Films with (100) faces that contain sulfur compared by band gap, ionisation energy and surface energy

For 11 films with (100) faces that contain sulfur, band gap, ionisation energy and surface energy were calculated with PBEsol in GPAW 26.7.0 and are tabulated below.

```
crystal         crystal structure    film  band gap (eV)  ionisation energy (eV)  surface energy (J/m²)
In2CuAgS4(100)                I-4   5.6 Å            0.9                    5.11                    0.8
AgAuS(100)                   Cmcm   8.9 Å            1.0                    5.45                    0.1
CdSO4(100)                 Pmn2_1   6.5 Å            3.0                    7.66                    0.4
CdHgS2(100)                Pmn2_1   4.2 Å            1.9                    5.90                    0.3
TlS(100)                   I4/mcm   3.8 Å            1.0                    5.45                    0.2
AgBiSCl2(100)                Cmcm   6.0 Å            1.8                    6.11                    0.3
Mg3Se2S(100)                I-4m2   6.2 Å            2.6                    5.89                    0.6
KCuS2(100)                   Cmcm   5.4 Å            0.8                    4.50                    0.2
Ag2GeS3(100)               Cmc2_1  11.7 Å            1.1                    5.60                    0.2
HgSO4(100)                 Pmn2_1   9.8 Å            1.6                    7.60                    0.3
Zn2CdSeS2(100)               Imm2   5.9 Å            1.9                    5.76                    0.5
```

Where the band gap is larger, the ionisation energy is usually higher too. One departure: Mg3Se2S(100) exceeds HgSO4(100) in band gap (2.6 eV against 1.6 eV), while its ionisation energy of 5.89 eV is lower than the 7.60 eV of HgSO4(100). A mean band gap of 2.3 eV holds for the 3 crystals that contain cadmium, compared with 1.4 eV for the others. CdSO4(100) has the largest band gap (3.0 eV), KCuS2(100) the smallest (0.8 eV).